I calculated density and minimum optical phonon frequency for 6 crystals that contain iron with MACE-MPA-0, using MACE. The results are collected in the table below.

```
crystal,structure,density (g/cm³),min. optical phonon at Γ (cm⁻¹)
FeNi2Ir,Pmm2,12.422,109.7
Fe2PtSn,F-43m,11.639,127.8
FeCoPd,P-3m1,9.393,51.0
Fe2Co2Ni7Cu,P-4m2,8.703,109.7
HfFe5Ge2Sn2,Cm,8.626,62.7
Ca2FeSnO6,P4/mmm,4.649,-114.8
```

Of all the crystals, FeNi2Ir has the highest density, at 12.422 g/cm³, and Ca2FeSnO6 has the lowest, at 4.649 g/cm³. Sorting by density shows a tendency: the crystals with a higher density mostly have a higher minimum optical phonon frequency. This does not hold for FeNi2Ir and Fe2PtSn. Although FeNi2Ir has the higher density (12.422 g/cm³ against 11.639 g/cm³), its minimum optical phonon frequency of 109.7 cm⁻¹ is lower than that of Fe2PtSn, 127.8 cm⁻¹. Where the phonon table shows a negative frequency, the mode is in fact imaginary. This tells me the structure cannot remain stable in this form. I note that calculations like these cannot tell which of the crystals can be made. Some of them exist only on paper.